Data on crystals of space group Cm: mean nearest-neighbour distance, density and formation energy

This table collects calculated mean nearest-neighbour distance, density and formation energy for 8 crystals of space group Cm, obtained with PBEsol as implemented in the unnamed code. The mean atomic mass is not a result of the calculations but follows directly from the formula.

```json
[
  {"crystal": "AlGa2InAs4", "mean nearest-neighbour distance (Å)": 2.47, "mean atomic mass (u)": 73, "density (g/cm³)": 5.0, "formation energy (eV/atom)": -0.29},
  {"crystal": "SiSn6C5", "mean nearest-neighbour distance (Å)": 2.00, "mean atomic mass (u)": 67, "density (g/cm³)": 6.1, "formation energy (eV/atom)": 0.88},
  {"crystal": "Ga3In3Sb2As4", "mean nearest-neighbour distance (Å)": 2.54, "mean atomic mass (u)": 91, "density (g/cm³)": 5.5, "formation energy (eV/atom)": -0.16},
  {"crystal": "Al2In2PN3", "mean nearest-neighbour distance (Å)": 2.02, "mean atomic mass (u)": 45, "density (g/cm³)": 4.9, "formation energy (eV/atom)": -0.45},
  {"crystal": "Al5In2Sb3AsP3", "mean nearest-neighbour distance (Å)": 2.49, "mean atomic mass (u)": 64, "density (g/cm³)": 4.2, "formation energy (eV/atom)": -0.26},
  {"crystal": "MnCdTeSe", "mean nearest-neighbour distance (Å)": 2.56, "mean atomic mass (u)": 93, "density (g/cm³)": 5.4, "formation energy (eV/atom)": -0.27},
  {"crystal": "AlGa3GeSb2Te", "mean nearest-neighbour distance (Å)": 2.53, "mean atomic mass (u)": 85, "density (g/cm³)": 5.1, "formation energy (eV/atom)": -0.13},
  {"crystal": "NiPd2Ir5Si8", "mean nearest-neighbour distance (Å)": 2.37, "mean atomic mass (u)": 91, "density (g/cm³)": 10.8, "formation energy (eV/atom)": -0.73}
]
```

Where the mean nearest-neighbour distance is larger, the mean atomic mass is in most cases higher too. Compared with NiPd2Ir5Si8, Al5In2Sb3AsP3 has the larger mean nearest-neighbour distance (2.49 Å against 2.37 Å), but its mean atomic mass, 64 u, is lower than the 91 u of NiPd2Ir5Si8. At 2.56 Å, the mean nearest-neighbour distance of MnCdTeSe is the largest in the table, while SiSn6C5 has the smallest, 2.00 Å. Although the mean nearest-neighbour distance of SiSn6C5 (2.00 Å) is close to that of Al2In2PN3 (2.02 Å), their mean atomic mass differs clearly, at 67 u and 45 u.